**Calculated net spin moments per atom of crystals of space group P4/nmm**

Here the calculated net spin moments per atom are shown for 10 crystals of space group P4/nmm. The values come from PBEsol calculations carried out in VASP 6.6.1. Before these calculations, the structures had been relaxed with a different method, PBE. The mean atomic mass is taken from the formula of each crystal and does not come from the calculations.

```
crystal  net moment per atom (μB)  mean atomic mass (u)
FeAuSeO                     0.000                    87
MnGaGe                      0.688                    66
TiBrCl                      0.667                    54
VMnP                        0.345                    46
CrSbPO                      0.517                    55
CaMnBi2                     0.942                   128
Fe2As                       1.103                    62
Mn2As                       1.670                    62
YMnAs2                      0.470                    73
LiFeAs                      0.117                    46
```

The net spin moment per atom ranges from 0.000 μB for FeAuSeO to 1.670 μB for Mn2As. The values in the table do not show any clear tendency linking the net spin moment per atom with the mean atomic mass.